Calculated maximum atomic spin moment and Fermi velocity for crystals of two elements

This brief covers 6 crystals of two elements. The maximum atomic spin moment and Fermi velocity in the table come from my LDA calculations in VASP. Structures had been relaxed with PBE prior to these runs. The mean atomic mass needs no calculation. It is fixed by the formula.

```
crystal  structure  max. spin moment of an atom (μB)  mean Fermi velocity (×10⁵ m/s)  mean atomic mass (u)
Fe3Si        Fm-3m                              2.40                             1.9                 48.91
Ni3Pt         R-3m                              0.67                             2.5                 92.79
FeO      NiAs type                              3.20                             1.8                 35.92
CoCu          C2/m                              1.49                             2.8                 61.24
RhRu     CsCl type                              0.00                             2.5                101.99
MnFe2    CdI2 type                              1.96                             2.5                 55.54
```

Ranking the crystals by maximum atomic spin moment gives the opposite ranking to that by mean atomic mass, with no exceptions. For the 3 entries that contain iron, the mean maximum atomic spin moment comes to 2.52 μB. For the others it is 0.72 μB.